The table lists 7 crystals that contain aluminium. For each, it gives the density, bulk modulus, elastic constant C44 and Debye temperature. The values were calculated with PBEsol in Quantum ESPRESSO.

```
crystal    structure  density (g/cm³)  bulk modulus (GPa)  C44 (GPa)  elastic Debye temperature (K)
ScAlCu2      Heusler              5.8                 121         76                            423
AlGa2AsP2       P3m1              4.0                  80         42                            413
Al2HgTe4         I-4              5.7                  31         26                            183
Al2PbTe4        I422              5.9                  32         20                            175
Al3CoNiRu       P4mm              6.8                 192        128                            578
LaAl3Pd2      P6/mmm              6.6                 116         60                            375
Sc3AlN4       I4/mmm              4.3                 219        181                            932
```

We saw a tendency in the table. Where the elastic constant C44 was higher, the bulk modulus was mostly higher too. An exception appeared with Al2HgTe4. Its elastic constant C44 of 26 GPa exceeded the 20 GPa of Al2PbTe4. Its bulk modulus of 31 GPa was nonetheless lower than that of Al2PbTe4, which was 32 GPa. The highest elastic constant C44 belonged to Sc3AlN4. It came to 181 GPa. The lowest belonged to Al2PbTe4, at 20 GPa.